# Table: density of states near the Fermi level, mean nearest-neighbour distance and density for crystals with the rock-salt structure that contain carbon

The table below lists the density of states near the Fermi level, mean nearest-neighbour distance and density of 7 crystals with the rock-salt structure that contain carbon, all calculated with MS2 in GPAW 26.7.0.

```
crystal,DOS within 0.2 eV of the Fermi level (states/eV per atom),mean nearest-neighbour distance (Å),density (g/cm³)
SnC,0.384,2.3645,8.210
ZrC,0.140,2.3457,6.641
HfC,0.131,2.3118,12.802
NbC,0.353,2.2316,7.838
TaC,0.308,2.2237,14.569
TiC,0.130,2.1633,4.910
SiC,0.111,2.0169,4.058
```

Crystals with a higher density of states near the Fermi level tend to have a larger mean nearest-neighbour distance as well, though this is a tendency and not a strict rule. For NbC and ZrC the rule breaks down. The density of states near the Fermi level is 0.353 states/eV per atom for NbC and 0.140 states/eV per atom for ZrC, while the mean nearest-neighbour distance is 2.2316 Å for NbC and 2.3457 Å for ZrC, so the mean nearest-neighbour distance of NbC is smaller. For TiC 2.1633 Å, ZrC 2.3457 Å, HfC 2.3118 Å, where one element steps down its group, the mean nearest-neighbour distance follows no single direction.